# Volumes per atom of selected crystals that contain hydrogen

The volumes per atom of 10 crystals that contain hydrogen were calculated with PBE, using the unnamed code, and are collected in the table. The mean atomic mass column is obtained from the formula, not from the calculations. As is usual for PBE, the volumes are likely to be slightly larger than measured, giving densities slightly too low.

| crystal | structure | mean atomic mass (u) | volume per atom (Å³) |
|---|---|---|---|
| ZrH4 | Pm-3m | 19.1 | 6.4 |
| Mg2OsH6 | Fm-3m | 27.2 | 8.3 |
| InH3 | Pmmm | 29.5 | 15.9 |
| Ti8H | I-4m2 | 42.7 | 15.8 |
| Ga6H | R3 | 59.9 | 17.0 |
| CsH | CsCl type | 67.0 | 28.6 |
| BaH | Imma | 69.2 | 26.0 |
| HgPbH3 | P4mm | 82.2 | 15.7 |
| ZnReH | P4/mmm | 84.2 | 12.7 |
| TaH | P4/mmm | 91.0 | 11.5 |

Across this table, the volume per atom gives no clear guide to the mean atomic mass. The volume per atom ranges from 6.4 Å³ for ZrH4 to 28.6 Å³ for CsH. With almost equal volumes per atom, 15.9 Å³ for InH3 and 15.7 Å³ for HgPbH3, the two still differ clearly in mean atomic mass (29.5 u, 82.2 u).